The table lists band gap, mean nearest-neighbour distance, surface energy and electron affinity for 9 films that contain tellurium. All values were calculated at the r2SCAN level with the unnamed plane-wave code.

```
crystal           crystal structure    film  band gap (eV)  mean nearest-neighbour distance (Å)  surface energy (J/m²)  electron affinity (eV)
Sc6TeO12(10-11)                 R-3  11.8 Å            3.5                                 1.96                  1.560                   2.931
CrIn2TeO8(010)                 Cmmm   6.9 Å            0.4                                 1.96                  0.600                   6.546
ZrGeTe4(110)                 Cmc2_1  11.6 Å            0.6                                 2.72                  0.585                   4.248
Cd4TeS3(11-20)                 R-3m   3.9 Å            1.4                                 2.52                  0.397                   4.026
ZnTe(11-20)                  P6_422   9.2 Å            0.9                                 2.62                  0.395                   4.089
Sr5TeSe4(001)                  I4/m  12.6 Å            2.6                                 3.12                  0.375                   2.130
Ag2HgSiTe4(100)               I-42m   6.3 Å            1.2                                 2.57                  0.333                   4.139
MgZnHgTe3(11-20)               P3m1   6.7 Å            1.9                                 2.69                  0.277                   3.600
MgZn2Hg2Te5(100)              I-4m2   4.5 Å            1.8                                 2.65                  0.204                   3.488
```

On the whole, the band gap is smaller in crystals whose electron affinity is larger. The tendency does not hold for Sc6TeO12(10-11) compared with Sr5TeSe4(001). Sc6TeO12(10-11) has the larger electron affinity, 2.931 eV against 2.130 eV. Its band gap of 3.5 eV is still larger than the 2.6 eV of Sr5TeSe4(001). The largest electron affinity in the table belongs to CrIn2TeO8(010), at 6.546 eV. The smallest belongs to Sr5TeSe4(001), at 2.130 eV.